Table of formation energy, lattice parameter a and density, crystals of space group P2_13 that contain germanium

Calculations with PET-OMat-S in UPET 0.3.1 gave formation energy, lattice parameter a and density for 11 crystals of space group P2_13 that contain germanium. The results are listed below. The mean atomic mass follows directly from the formula. It was not calculated.

\begin{tabular}{lrrrr}
\hline
crystal & formation energy (eV/atom) & a (Å) & density (g/cm³) & mean atomic mass (u) \\
\hline
TiGe & -0.4875 & 5.090 & 6.069 & 60 \\
MnGe & -0.1513 & 4.780 & 7.757 & 64 \\
FeGe & -0.0899 & 4.662 & 8.419 & 64 \\
NiGe & -0.1702 & 4.723 & 8.280 & 66 \\
CoGe & -0.2107 & 4.641 & 8.745 & 66 \\
MoGe & -0.1161 & 4.997 & 8.972 & 84 \\
RhGe & -0.5020 & 4.921 & 9.781 & 88 \\
WGe & 0.1162 & 5.006 & 13.576 & 128 \\
ReGe & 0.1227 & 4.946 & 14.212 & 129 \\
PtGe & -0.2875 & 5.129 & 13.177 & 134 \\
BaPtGe & -0.8474 & 6.866 & 8.313 & 135 \\
\hline
\end{tabular}

Where the density is higher, the mean atomic mass is mostly higher too. RhGe does not follow this. Its density is higher than that of BaPtGe, 9.781 g/cm³ against 8.313 g/cm³. Yet its mean atomic mass is lower: 88 u against 135 u. Why is BaPtGe less dense than RhGe, with heavier atoms? Its volume per atom is larger, 26.97 Å³ against 14.90 Å³. Since density is mean atomic mass over volume per atom, this fully explains it. The density is highest for ReGe (14.212 g/cm³) and lowest for TiGe (6.069 g/cm³).